# Effective electron mass and minimum direct gap of crystals of space group Fm-3m

Calculations with PBEsol in FLEUR were performed for 9 crystals of space group Fm-3m, and the resulting effective electron mass and minimum direct gap are collected in the table below. All calculations were performed on structures previously relaxed with r2SCAN.

```
crystal	electron mass (mₑ)	minimum direct gap (eV)
Ba2TaAlO6	0.852	3.6
HfTiPb2O6	0.788	2.5
Ba2TaAsO6	0.630	2.3
K2SiF6	0.561	7.6
Cs2PtI6	0.389	0.5
Mg2TaAlO6	0.310	1.7
Ca2SiGeO6	0.305	2.2
ScTaSn2O6	0.245	1.8
K3Sb	0.110	0.7
```

As a rule, the crystals with the larger effective electron mass are also those with the larger minimum direct gap. Cs2PtI6 and ScTaSn2O6 run against this tendency. Although Cs2PtI6 has the larger effective electron mass (0.389 mₑ, compared with 0.245 mₑ for ScTaSn2O6), its minimum direct gap of 0.5 eV is smaller than the 1.8 eV of ScTaSn2O6. It cannot be concluded from these calculations that all of the crystals listed can be made, since some exist only on paper.